The 15 crystals that contain strontium in the following table are characterised by their maximum zone-centre phonon frequency without LO shift and elastic constant C12, each value being the result of a calculation with MACE-MPA-0 in MACE.

```
crystal                    max. phonon at Γ, no LO shift (cm⁻¹)  C12 (GPa)
SrGeS3 (cubic perovskite)                                   163         28
SrTaNiAs2 (I-4m2)                                           203         58
Sr2CaSe3 (P-3m1)                                            225         24
SrPbO2 (P4/mmm)                                             225         55
Cs2Sr2Br3Cl3 (P-4m2)                                        234          6
Sr5Se4O (I4/mmm)                                            356         33
Sr2MgReS6 (Fm-3m)                                           418         39
SrFe2SnO6 (P4/mmm)                                          522        138
BaSrTa2O6 (P4/mmm)                                          568         97
SrSc2SnO6 (R3)                                              637        111
Sr2SnPbO6 (Fm-3m)                                           746         68
BaSrZr2O6 (Fm-3m)                                           780         80
Sr2ScTaO6 (P4/mmm)                                          786         81
Sr2HfTiO6 (P4mm)                                            789        100
SrNbAl2O6 (P-3m1)                                           921        105
```

The maximum zone-centre phonon frequency without LO shift broadly follows the elastic constant C12, so that crystals whose elastic constant C12 is higher tend to have a maximum zone-centre phonon frequency without LO shift that is higher too. A departure from this tendency is seen for SrFe2SnO6 and Sr2ScTaO6. Of the two, SrFe2SnO6 has the higher elastic constant C12, 138 GPa compared with 81 GPa, whereas its maximum zone-centre phonon frequency without LO shift, 522 cm⁻¹, is lower than the 786 cm⁻¹ of Sr2ScTaO6. The maximum zone-centre phonon frequencies without LO shift range from 163 cm⁻¹ for SrGeS3 up to 921 cm⁻¹ for SrNbAl2O6.